For each of 16 crystals that contain carbon, Fermi velocity and density of states near the Fermi level are given. These were obtained with PBEsol, run in Quantum ESPRESSO. Structures were relaxed beforehand with PBE, not with the method used here.

```
crystal	mean Fermi velocity (×10⁵ m/s)	DOS within 0.2 eV of the Fermi level (states/eV per atom)
TiVC (P3m1)	2.09	1.15
TiNbC (P3m1)	2.52	1.01
TaVSiC (R3m)	3.41	0.90
TaNbC2 (P-6m2)	3.30	0.84
Ta2SiC (R-3m)	5.11	0.66
NbCrC2 (P-6m2)	3.03	0.57
ZrVC2 (R-3m)	3.95	0.45
TaVC2 (R-3m)	4.81	0.42
ZrAlSiC (R3m)	4.61	0.41
Hf2SiC (R-3m)	5.80	0.36
NbCrCN (R3m)	3.65	0.35
TiNbC2 (R-3m)	6.05	0.32
TaC (rock salt)	9.63	0.32
ZrTaCN (P3m1)	5.36	0.22
TiC (rock salt)	5.62	0.15
SiC (rock salt)	5.14	0.15
```

Where the density of states near the Fermi level is higher, the Fermi velocity is usually lower. Compare Ta2SiC (density of states near the Fermi level 0.66 states/eV per atom, Fermi velocity 5.11 ×10⁵ m/s) with NbCrCN (density of states near the Fermi level 0.35 states/eV per atom, Fermi velocity 3.65 ×10⁵ m/s). Ta2SiC has the higher density of states near the Fermi level, yet the higher Fermi velocity.

One more exception concerns Hf2SiC and SiC. The density of states near the Fermi level is higher for Hf2SiC (0.36 states/eV per atom) than for SiC (0.15 states/eV per atom), while the Fermi velocity of Hf2SiC (5.80 ×10⁵ m/s) is higher than that of SiC (5.14 ×10⁵ m/s). A mean density of states near the Fermi level of 0.73 states/eV per atom is found for the 4 crystals that contain vanadium, against 0.45 states/eV per atom for the rest.